Data for crystals that contain molybdenum: density, formation energy, volume per atom and minimum optical phonon frequency

This table holds calculated density, formation energy, volume per atom and minimum optical phonon frequency for 9 crystals that contain molybdenum. I ran the calculations in MACE 0.3.16 at the MACE-MPA-0 level.

```json
[
  {"crystal": "Hf3MoN2", "structure": "Imm2", "density (g/cm³)": 12.4, "formation energy (eV/atom)": -1.07, "volume per atom (Å³)": 14.8, "min. optical phonon at Γ (cm⁻¹)": 88.00},
  {"crystal": "VCo2MoP4", "structure": "P-6m2", "density (g/cm³)": 6.4, "formation energy (eV/atom)": -0.63, "volume per atom (Å³)": 12.6, "min. optical phonon at Γ (cm⁻¹)": 126.34},
  {"crystal": "MoSnS4", "structure": "Imma", "density (g/cm³)": 4.3, "formation energy (eV/atom)": -0.43, "volume per atom (Å³)": 22.2, "min. optical phonon at Γ (cm⁻¹)": -177.34},
  {"crystal": "Al2CoMo", "structure": "P4/mmm", "density (g/cm³)": 6.5, "formation energy (eV/atom)": -0.34, "volume per atom (Å³)": 13.3, "min. optical phonon at Γ (cm⁻¹)": 113.20},
  {"crystal": "TiAl2Mo", "structure": "Pmmm", "density (g/cm³)": 5.3, "formation energy (eV/atom)": -0.32, "volume per atom (Å³)": 15.5, "min. optical phonon at Γ (cm⁻¹)": 85.96},
  {"crystal": "MoSnS4", "structure": "Cmmm", "density (g/cm³)": 4.4, "formation energy (eV/atom)": -0.27, "volume per atom (Å³)": 21.6, "min. optical phonon at Γ (cm⁻¹)": -65.44},
  {"crystal": "TaIrWMo", "structure": "F-43m", "density (g/cm³)": 16.9, "formation energy (eV/atom)": -0.09, "volume per atom (Å³)": 16.0, "min. optical phonon at Γ (cm⁻¹)": 109.19},
  {"crystal": "AlCoMo", "structure": "P31m", "density (g/cm³)": 7.5, "formation energy (eV/atom)": -0.03, "volume per atom (Å³)": 13.5, "min. optical phonon at Γ (cm⁻¹)": 67.79},
  {"crystal": "PtRhMo2", "structure": "P3m1", "density (g/cm³)": 13.2, "formation energy (eV/atom)": 0.02, "volume per atom (Å³)": 15.4, "min. optical phonon at Γ (cm⁻¹)": -47.82}
]
```

The minimum optical phonon frequency ranges from -177.34 cm⁻¹ for MoSnS4 (Imma) to 126.34 cm⁻¹ for VCo2MoP4. The volume per atom and the minimum optical phonon frequency tend to move in opposite directions, with some exceptions. The tendency does not hold for TaIrWMo and AlCoMo. The volume per atom of TaIrWMo is larger (16.0 Å³ against 13.5 Å³), but its minimum optical phonon frequency (109.19 cm⁻¹) is higher than that of AlCoMo (67.79 cm⁻¹). A mean minimum optical phonon frequency of 102.44 cm⁻¹ is found for the 3 crystals that contain cobalt, against -1.24 cm⁻¹ for the remaining ones. A similar volume per atom does not mean a similar minimum optical phonon frequency here: TiAl2Mo (15.5 Å³) and PtRhMo2 (15.4 Å³) have a minimum optical phonon frequency of 85.96 cm⁻¹ and -47.82 cm⁻¹. A negative value among the phonon frequencies below marks an imaginary frequency, and a structure with such a mode is not stable in this form.